We calculated the shear modulus, bulk modulus and density of 6 crystals of space group Pmma at the PBEsol level with the unnamed plane-wave code. The values are listed in the table below.

| crystal | shear modulus (GPa) | bulk modulus (GPa) | density (g/cm³) |
|---|---|---|---|
| RuW | 102 | 326.38 | 16.3 |
| CoW | 109 | 308.02 | 15.9 |
| VCrB4 | 214 | 279.78 | 5.4 |
| SrCaGe2O6 | 126 | 186.22 | 5.7 |
| SiGe | 56 | 81.12 | 3.9 |
| SrCa | 8 | 14.71 | 2.3 |

The values of bulk modulus span the interval between 14.71 GPa, for SrCa, and 326.38 GPa, for RuW. There is a broad tendency for the density to increase with the bulk modulus: entries with a higher bulk modulus mostly show a higher density. VCrB4 and SrCaGe2O6 provide a counterexample. The bulk modulus of VCrB4 is higher (279.78 GPa against 186.22 GPa), but the density of VCrB4 is lower (5.4 g/cm³ against 5.7 g/cm³).